This table collects 8 crystals of four elements. Their net spin moments per atom were calculated with VASP at the r2SCAN level. Structure relaxation was done in an earlier step, using PBEsol. Keep in mind that the mean atomic mass comes from the chemical formula, not from the calculations.

\begin{tabular}{lrrr}
\hline
crystal & structure & mean atomic mass (u) & net moment per atom (μB) \\
\hline
MnCu2SnS4 & I-42m & 53.62 & 0.0 \\
Hf2TiTaO8 & P2 & 59.48 & 0.1 \\
Ti2Ta2NiRu5 & P4mm & 102.17 & 0.1 \\
Ce2YScO6 & P3m1 & 51.01 & 0.2 \\
LaCeCo2Si2 & P4mm & 75.51 & 0.3 \\
MnAlBi2O6 & Amm2 & 59.59 & 0.4 \\
V2MnCrO7 & C2 & 29.16 & 0.8 \\
MnGaFeCo & F-43m & 59.86 & 1.5 \\
\hline
\end{tabular}

Among the crystals in the table, MnGaFeCo has the largest net spin moment per atom at 1.5 μB, and MnCu2SnS4 has the smallest at 0.0 μB. We see no clear connection between net spin moment per atom and mean atomic mass across these crystals.